This table collects calculated volume per atom and density for 7 crystals of space group I-42d, obtained with WC in GPAW 26.7.0. The column for mean atomic mass follows from the formula of each crystal and does not depend on the calculations.

```
crystal  mean atomic mass (u)  volume per atom (Å³)  density (g/cm³)
ZnSnAs2                    83                25.051              5.5
GaAgSe2                    84                24.502              5.7
ZnSnP2                     62                22.287              4.6
GaCuSe2                    73                21.729              5.6
AlAgS2                     50                20.756              4.0
ZnGeP2                     50                19.787              4.2
ZnSiP2                     39                18.754              3.4
```

The volume per atom of ZnSnAs2, 25.051 Å³, is the largest value in the table, and that of ZnSiP2, 18.754 Å³, is the smallest. Crystals with a larger volume per atom mostly have a higher mean atomic mass as well. Compared with GaAgSe2, ZnSnAs2 has a larger volume per atom (25.051 Å³ against 24.502 Å³) but a lower mean atomic mass (83 u against 84 u), which runs against the trend. For the 3 crystals that contain phosphorus, the mean volume per atom comes to 20.276 Å³. The remaining crystals have a mean of 23.009 Å³. The volume per atom increases at every step in the series ZnSiP2 18.754 Å³, ZnGeP2 19.787 Å³, ZnSnP2 22.287 Å³, where one element is replaced by the next one down its group.